## Defect formation energy and maximum shift of a host atom for hydrogen interstitials

We calculated defect formation energy and maximum shift of a host atom for 12 hydrogen interstitials. The method was r2SCAN. The program was the unnamed code. The results are listed below.

| crystal | crystal structure | defect | defect formation energy (eV) | max. shift of a host atom (Å) |
|---|---|---|---|---|
| Ge2Sn | P3m1 | H interstitial, cell of 25 atoms | 1.41 | 0.5 |
| In6AsP5 | C222 | H interstitial, cell of 25 atoms | 1.84 | 0.5 |
| CaTl | CsCl type | H interstitial, cell of 33 atoms | 0.30 | 0.3 |
| PbO2 | Pbcn | H interstitial, cell of 25 atoms | -1.28 | 0.2 |
| Cr3B2 | P4/mbm | H interstitial, cell of 31 atoms | 0.80 | 0.2 |
| MnS | R-3m | H interstitial, cell of 29 atoms | 2.02 | 0.2 |
| Hf4InN3 | P6_3/mmc | H interstitial, cell of 49 atoms | 0.20 | 0.1 |
| K2RuMoO6 | P4/mmm | H interstitial, cell of 31 atoms | -0.19 | 0.1 |
| Ba2GaSnP | P2_1/m | H interstitial, cell of 31 atoms | 0.31 | 0.1 |
| W2B | I4/mcm | H interstitial, cell of 25 atoms | 0.86 | 0.0 |
| Hf8C5 | R-3m | H interstitial, cell of 27 atoms | -0.77 | 0.0 |
| TiSnS4 | Imma | H interstitial, cell of 37 atoms | 2.22 | 0.0 |

The defect formation energy does not follow the maximum shift of a host atom in any clear way here. The defect formation energy ranges from -1.28 eV for the H interstitial in PbO2 to 2.22 eV for the H interstitial in TiSnS4. Defect energies use the pure elements as the reference for exchanged atoms. Every defect is neutral.